Calculated with PBE in VASP, the formation energy and lattice parameter a of 9 crystals of space group Im-3 are summarized in the following table. Mean atomic masses were taken from the formulas and are not results of the calculations.

```
crystal	formation energy (eV/atom)	a (Å)	mean atomic mass (u)
Sm12Mn6Hg	0.10	9.911	122.87
Nd12Mn6Ga	0.14	10.021	112.12
TbNi4Sb12	-0.20	9.310	109.11
CoSb3	-0.18	9.111	106.05
Y12Ni6Pb	-0.39	9.743	85.59
CoAs3	-0.30	8.267	70.92
DyFe4P12	-0.61	7.777	44.56
NdV4Si12	0.36	8.485	40.30
CoP3	-0.53	7.718	37.96
```

With few exceptions, the lattice parameter a is larger where the mean atomic mass is higher. One departure from this trend involves Sm12Mn6Hg and Nd12Mn6Ga: although the mean atomic mass of Sm12Mn6Hg is higher (122.87 u versus 112.12 u), its lattice parameter a, 9.911 Å, is smaller than that of Nd12Mn6Ga, 10.021 Å. Among the crystals listed, the largest lattice parameter a is found for Nd12Mn6Ga, at 10.021 Å, while CoP3 has the smallest, at 7.718 Å.